For 10 crystals of two elements, I computed the density and volume per atom with VASP at the PW91 level, and the results are collected in the following table. The mean atomic mass in the table is not a result of the calculations but follows from the chemical formula.

| crystal | structure | mean atomic mass (u) | density (g/cm³) | volume per atom (Å³) |
|---|---|---|---|---|
| SiO2 | P6_422 | 20 | 2.38 | 14.0 |
| ZnS | zinc blende | 49 | 4.01 | 20.2 |
| TiO2 | P4_2/mnm | 27 | 4.16 | 10.6 |
| Cu2O | Pn-3m | 48 | 5.96 | 13.3 |
| InTe | rock salt | 121 | 6.46 | 31.2 |
| CoO | WC type | 37 | 6.64 | 9.4 |
| MoTe2 | P6_3/mmc | 117 | 7.09 | 27.4 |
| HgSe | zinc blende | 140 | 7.53 | 30.8 |
| PbSe | rock salt | 143 | 7.92 | 30.0 |
| HfO2 | P2_1/c | 70 | 10.00 | 11.7 |

At 31.2 Å³, the volume per atom of InTe is the largest in the set. The smallest volume per atom belongs to CoO, with 9.4 Å³. A larger volume per atom usually goes together with a higher mean atomic mass in this table. Compared with CoO, SiO2 has a larger volume per atom, 14.0 Å³ against 9.4 Å³. Its mean atomic mass, however, is lower: 20 u for SiO2 and 37 u for CoO.